### Band gap and effective electron mass of crystals that contain bismuth

Listed below are the band gap and effective electron mass of 11 crystals that contain bismuth, as calculated with PBEsol in SIESTA 5.4.2. The geometries come from an earlier relaxation with PBE. The mean atomic mass is not a result of the calculations. It follows directly from the chemical formula.

| crystal | structure | mean atomic mass (u) | band gap (eV) | electron mass (mₑ) |
|---|---|---|---|---|
| YGa2BiO6 | R3 | 53.3 | 2.7 | 0.689 |
| Sr2Bi2BrClO4 | Amm2 | 77.3 | 3.2 | 0.623 |
| LaAl2BiO6 | P-3m1 | 49.8 | 2.1 | 0.446 |
| LaAl2BiO6 | P4/mmm | 49.8 | 2.8 | 0.404 |
| GaBiO4 | P3_121 | 57.1 | 0.9 | 0.402 |
| Na4Ta2NbBiO12 | I4/mmm | 47.4 | 0.8 | 0.400 |
| LaAl2BiO6 | I-42m | 49.8 | 2.4 | 0.299 |
| NaSn2BiO6 | P4mm | 56.5 | 0.6 | 0.247 |
| GaBiO3 | I4/mcm | 65.3 | 1.2 | 0.242 |
| NaBiS2 | Cmmm | 74.0 | 0.9 | 0.137 |
| BaSrMg4Bi4 | P-3m1 | 115.8 | 0.4 | 0.032 |

- Crystals with a larger band gap mostly have a larger effective electron mass as well, though the rule does not hold for every pair.
- One exception is GaBiO3: its band gap is larger than that of Na4Ta2NbBiO12 (1.2 eV against 0.8 eV), yet its effective electron mass is smaller, at 0.242 mₑ against 0.400 mₑ.
- At the top end of the band gap range stands Sr2Bi2BrClO4 with 3.2 eV. The bottom end is BaSrMg4Bi4 with 0.4 eV.
- The 3 crystals that contain sodium have a mean band gap of 0.8 eV. For the others, the mean is 2.0 eV.